## Results for crystals of three elements: elastic constant C11, Grüneisen parameter and shear modulus

This table gives the elastic constant C11, Grüneisen parameter and shear modulus of 8 crystals of three elements as calculated with PET-OMAD-S in UPET 0.3.1.

| crystal | C11 (GPa) | Grüneisen parameter at 300 K | shear modulus (GPa) |
|---|---|---|---|
| AlRu2W (Heusler) | 281.2 | 2.3 | 59.03 |
| LuPd2Si2 (I4/mmm) | 171.4 | 2.2 | 42.24 |
| Sc2GaN3 (P-3m1) | 403.0 | 2.0 | 104.28 |
| YPtBi (half-Heusler) | 147.2 | 1.9 | 45.01 |
| CsCdF3 (cubic perovskite) | 109.6 | 1.3 | 25.78 |
| ZrTiO4 (I4_1/amd) | 328.1 | 0.7 | 54.95 |
| Al2AsP (I-42d) | 109.8 | 0.4 | 38.89 |
| PbTiO3 (P4mm) | 228.7 | 0.1 | 42.80 |

In the shear modulus column, the top value is found for Sc2GaN3 and the bottom value for CsCdF3, 104.28 GPa and 25.78 GPa respectively. The elastic constant C11 and the shear modulus move mostly in the same direction: a higher elastic constant C11 usually goes with a higher shear modulus. The tendency does not hold for LuPd2Si2 compared with YPtBi. With 171.4 GPa its elastic constant C11 is higher than the 147.2 GPa of YPtBi, while its shear modulus of 42.24 GPa is lower than 45.01 GPa.